For 14 point defects in crystals that contain bromine, we calculated the maximum shift of a host atom, outward shift of the neighbours and maximum atomic spin moment with PBEsol in VASP 6.6.1, and the results are listed in the table.

| crystal | crystal structure | defect | max. shift of a host atom (Å) | mean outward shift of neighbours (Å) | max. spin moment of an atom (μB) |
|---|---|---|---|---|---|
| Cs2ScCoBr6 | P-3m1 | Br vacancy, cell of 29 atoms | 0.398 | −0.1 | 1.861 |
| K2OsBr6 | Fm-3m | Os vacancy, cell of 35 atoms | 0.427 | 0.2 | 1.692 |
| Mg4AsBr3Cl2 | P-62m | Mg vacancy (next to 2 As and 3 Br), cell of 29 atoms | 0.213 | 0.1 | 0.337 |
| Cs2Ge2Br3Cl3 | Cm | Cl vacancy (1-fold site), cell of 29 atoms | 0.579 | −0.6 | 0.284 |
| KH2Br3O | Pc | K vacancy, cell of 27 atoms | 1.077 | 0.1 | 0.126 |
| ScV2BrN2 | P-6m2 | N vacancy, cell of 23 atoms | 0.171 | 0.2 | 0.124 |
| CsKIBr | Pmm2 | K vacancy, +1% biaxial strain in the (100) plane, cell of 31 atoms | 0.849 | 0.3 | 0.073 |
| BaBrF | P4/nmm | Ba vacancy, cell of 23 atoms | 0.256 | 0.3 | 0.071 |
| CsRbSnBr6 | F-43m | Rb vacancy, cell of 35 atoms | 0.077 | 0.1 | 0.031 |
| Mg2AsBr | R3m | Br vacancy, cell of 27 atoms | 0.207 | −0.2 | 0.030 |
| Li6BrClO2 | P4/mmm | Br vacancy, cell of 39 atoms | 0.046 | 0.0 | 0.011 |
| NaBr | rock salt | Br vacancy, cell of 31 atoms | 0.019 | 0.0 | 0.011 |
| Cs2BrCl | P4/mmm | Br vacancy, cell of 31 atoms | 0.016 | 0.0 | 0.011 |
| K2BrCl | R-3m | Br vacancy, cell of 27 atoms | 0.006 | 0.0 | 0.009 |

The maximum atomic spin moment runs from 0.009 μB for the Br vacancy in K2BrCl up to 1.861 μB for the Br vacancy in Cs2ScCoBr6. In most cases, going to a crystal with a larger maximum atomic spin moment also brings a larger maximum shift of a host atom. The tendency does not hold everywhere. Take the Br vacancy in Cs2ScCoBr6 and the K vacancy in KH2Br3O: the Br vacancy in Cs2ScCoBr6 has the larger maximum atomic spin moment, 1.861 μB against 0.126 μB, but its maximum shift of a host atom of 0.398 Å is smaller than the 1.077 Å of the K vacancy in KH2Br3O. The maximum atomic spin moment hardly differs between the K vacancy in KH2Br3O (0.126 μB) and the N vacancy in ScV2BrN2 (0.124 μB). The maximum shift of a host atom, on the other hand, does: 1.077 Å against 0.171 Å.